# Density and volume per atom computed for a set of crystals that contain antimony

The values of density and volume per atom shown here for 8 crystals that contain antimony were obtained from calculations with RPBE, run in Quantum ESPRESSO. The mean atomic mass is not a result of the calculations, but follows directly from the chemical formula.

\begin{tabular}{lrrr}
\hline
crystal & mean atomic mass (u) & density (g/cm³) & volume per atom (Å³) \\
\hline
InSb (zinc blende) & 118.3 & 5.2 & 37.7 \\
PdSb (zinc blende) & 114.1 & 6.8 & 28.0 \\
PdSb (NiAs type) & 114.1 & 8.7 & 21.7 \\
PdSb (P6\_3/mmc) & 114.1 & 7.3 & 26.0 \\
AlGaInSb3 (P3m1) & 96.1 & 4.8 & 33.1 \\
Al2SbAs (P-4m2) & 62.7 & 3.8 & 27.2 \\
Sb2O3 (P-3m1) & 58.3 & 6.5 & 14.9 \\
Li2TaSbO6 (P4/m) & 41.3 & 5.8 & 11.7 \\
\hline
\end{tabular}

As a rule, though not without exceptions, the mean atomic mass is higher for crystals whose volume per atom is larger. The tendency does not hold for AlGaInSb3 and PdSb (NiAs type). Although the volume per atom of AlGaInSb3 is larger (33.1 Å³ compared with 21.7 Å³), its mean atomic mass of 96.1 u is lower than the 114.1 u of PdSb (NiAs type).